**Survey of crystals that contain yttrium: volume per atom and density**

For 10 crystals that contain yttrium, the volume per atom and density were calculated with PBE, using VASP. The table collects the results. The column of mean atomic masses is derived from the formulas rather than computed.

\begin{tabular}{lrrrr}
\hline
crystal & structure & mean atomic mass (u) & volume per atom (Å³) & density (g/cm³) \\
\hline
YN & I4mm & 51.46 & 14.7 & 5.80 \\
YAl2N3 & I4/mmm & 30.82 & 16.7 & 3.07 \\
YSi6 & R-3m & 36.77 & 17.1 & 3.58 \\
Y4Sn3N4 & P-43m & 69.80 & 23.0 & 5.04 \\
Y3W & Cu3Au type & 112.64 & 25.8 & 7.25 \\
YTl2 & cubic Laves & 165.89 & 28.3 & 9.74 \\
YSb & rock salt & 105.33 & 29.9 & 5.85 \\
Y4I & Pm-3m & 96.50 & 36.3 & 4.42 \\
YHgTe2 & P6/mmm & 136.17 & 48.5 & 4.66 \\
KY3Hg & P4/mmm & 101.28 & 51.6 & 3.26 \\
\hline
\end{tabular}

Crystals with a larger volume per atom mostly have a higher mean atomic mass as well. KY3Hg and YTl2 go against the tendency. With 51.6 Å³ against 28.3 Å³, the volume per atom of KY3Hg is larger, while its mean atomic mass, 101.28 u, is lower than that of YTl2, 165.89 u. The volume per atom ranges from 14.7 Å³ for YN to 51.6 Å³ for KY3Hg. For the volume per atom, the mean is 18.1 Å³ over the 3 crystals that contain nitrogen and 33.9 Å³ over all others.